**Volume per atom and density of crystals that contain nitrogen**

Below you'll find volume per atom and density for 10 crystals that contain nitrogen. These are calculated values. I used UPET 0.3.1 with PET-OMAD-S+D3(BJ). The mean atomic mass follows from the formula alone. The calculations don't give it.

```
crystal            volume per atom (Å³)  mean atomic mass (u)  density (g/cm³)
AlGaIn4N6 (Pm)                   13.697                  53.3              6.5
Sc2AlInN4 (P3m1)                 13.202                  36.0              4.5
YSc2InN4 (I-4m2)                 12.042                  43.7              6.0
ScInN2 (I4_1/amd)                11.606                  46.9              6.7
Ge2SiN4 (P2_1/m)                 11.557                  32.8              4.7
ZrGe2N4 (R3m)                    11.092                  41.8              6.3
Sc5GaIn2N8 (Cm)                  11.031                  39.8              6.0
Sc2Al3BN6 (Cm)                   10.474                  22.1              3.5
SiGe5N8 (R-3m)                    9.481                  35.9              6.3
Sc2Al3GaN6 (P3m1)                 9.226                  27.1              4.9
```

The volume per atom ranges from 9.226 Å³ for Sc2Al3GaN6 to 13.697 Å³ for AlGaIn4N6. If you sort by volume per atom, the mean atomic mass mostly rises along with it. A larger volume per atom tends to mean a higher mean atomic mass.

Compare Sc2AlInN4 with ScInN2. Sc2AlInN4 has a larger volume per atom (13.202 Å³ against 11.606 Å³). Its mean atomic mass, though, is lower: 36.0 u against 46.9 u. For Ge2SiN4 the volume per atom is 11.557 Å³, for ScInN2 it is 11.606 Å³, so nearly the same. The mean atomic mass is 32.8 u for Ge2SiN4 but 46.9 u for ScInN2. The 5 crystals that contain indium have a mean volume per atom of 12.316 Å³. The others average 10.366 Å³.